## Computed gap between filled and empty levels and maximum atomic spin moment across point defects in crystals that contain strontium

We ran PBEsol calculations in SIESTA for 11 point defects in crystals that contain strontium. The table gives the resulting gap between filled and empty levels and maximum atomic spin moment for each of them. All calculations start from structures relaxed earlier with r2SCAN.

| crystal | crystal structure | defect | gap between filled and empty levels (eV) | max. spin moment of an atom (μB) |
|---|---|---|---|---|
| SrWO4 | I4_1/a | W vacancy, cell of 23 atoms | 1.694 | 1.49 |
| SrTiO3 | cubic perovskite | Si-doped, cell of 40 atoms | 0.000 | 1.02 |
| Sr2FeH6 | Fm-3m | Fe vacancy, cell of 35 atoms | 0.000 | 0.72 |
| Ba3SrMo4O16 | P1 | F-doped, cell of 48 atoms | 0.398 | 0.68 |
| Sr2ZrTiO6 | I4/m | Zr-on-Sr antisite, cell of 40 atoms | 0.000 | 0.54 |
| SrCaO4 | C2 | La-doped, cell of 54 atoms | 1.051 | 0.51 |
| SrMg2N2 | P4mm | Si-doped, cell of 40 atoms | 0.061 | 0.48 |
| Sr3P2O8 | R-3m | 12.5% F | 0.737 | 0.47 |
| Sr2TaInO6 | C2/m | Sr vacancy, cell of 29 atoms | 0.000 | 0.34 |
| SrTa2O6 | P4/mmm | Sr interstitial, cell of 37 atoms | 0.000 | 0.00 |
| Sr3Te2Se | P-6m2 | Se vacancy, cell of 23 atoms | 0.339 | 0.00 |

There is no clear link between the maximum atomic spin moment and the gap between filled and empty levels in these results.